I computed the band gaps for 8 crystals that contain nitrogen with LDA, using CP2K, and collect the results in the following table. I took the crystal structures from earlier relaxations with PBE. I obtained the mean atomic mass from the formula of each crystal, not from the calculations.

| crystal | mean atomic mass (u) | band gap (eV) |
|---|---|---|
| AlBN2 (P3m1) | 16 | 4.169 |
| AlN (P6_3/mmc) | 20 | 3.430 |
| Si5GeN8 (R-3m) | 23 | 2.243 |
| YSc6GaN8 (C2/m) | 34 | 0.212 |
| Sc5PN4 (I4/m) | 31 | 0.000 |
| Ti3CN2 (P2_1/m) | 31 | 0.000 |
| VN (WC type) | 32 | 0.000 |
| Co2NCl (P3m1) | 42 | 0.000 |

Crystals with a larger band gap mostly have a lower mean atomic mass. Not every pair follows this. For YSc6GaN8 the band gap is 0.212 eV and for Sc5PN4 it is 0.000 eV, so YSc6GaN8 has the larger band gap, yet the mean atomic mass of YSc6GaN8, 34 u, is higher than that of Sc5PN4, 31 u. I keep in mind that LDA usually gives band gaps smaller than those measured.